**Films that contain tellurium: minimum direct gap and ionisation energy**

Using CP2K at the PBEsol level, we obtain the minimum direct gap and ionisation energy for 8 films that contain tellurium. The table below summarizes them. The crystal structures used here come from an earlier relaxation with r2SCAN.

| crystal | crystal structure | film | minimum direct gap (eV) | ionisation energy (eV) |
|---|---|---|---|---|
| CdTe(10-10) | wurtzite | 4.0 Å | 1.801 | 5.39 |
| BaMo3Te3(0001) | P6_3/m | 4.6 Å | 0.888 | 4.67 |
| MgCdTe2(11-20) | R3m | 9.2 Å | 1.901 | 5.57 |
| CdPb4Te5(110) | I4/m | 7.1 Å | 0.971 | 4.34 |
| Zn3TeSeS(100) | Imm2 | 4.0 Å | 1.878 | 5.21 |
| BaTeO3(001) | P2_1/m | 20.3 Å | 2.699 | 5.04 |
| Pb6Te5Se(10-10) | P-3m1 | 11.7 Å | 0.461 | 4.58 |
| Bi2TeO2(101) | I4/mmm | 11.4 Å | 0.771 | 3.99 |

As a rule, though not without exception, the crystals with the larger minimum direct gap also show the higher ionisation energy. One exception concerns BaTeO3(001) and CdTe(10-10): BaTeO3(001) has the larger minimum direct gap, 2.699 eV compared with 1.801 eV, but its ionisation energy, 5.04 eV, is lower than the 5.39 eV of CdTe(10-10). Among these crystals, MgCdTe2(11-20) has the highest ionisation energy, 5.57 eV, and Bi2TeO2(101) the lowest, 3.99 eV.